## Calculated volume per atom and band gap of crystals of space group P-3m1 that contain arsenic

For 9 crystals of space group P-3m1 that contain arsenic, I calculated the volume per atom and band gap with r2SCAN+D3(BJ) in VASP. The results are in the table below. The mean atomic mass is simply derived from the formula and is not a calculated result.

| crystal | volume per atom (Å³) | band gap (eV) | mean atomic mass (u) |
|---|---|---|---|
| AsS | 20.79 | 0.206 | 53.49 |
| Bi4As2Se3 | 27.93 | 0.511 | 135.85 |
| PtAs2 | 18.15 | 0.000 | 114.97 |
| BaMg2As2 | 26.46 | 1.422 | 67.16 |
| BaCd2As2 | 27.21 | 0.754 | 102.40 |
| AlB2As3 | 16.59 | 0.000 | 45.56 |
| Al7InAs8 | 18.44 | 0.000 | 56.44 |
| As4SeS | 21.55 | 0.000 | 68.45 |
| TiAs2O6F2 | 13.69 | 2.913 | 30.15 |

There is no evident connection between the band gap and the volume per atom among these crystals.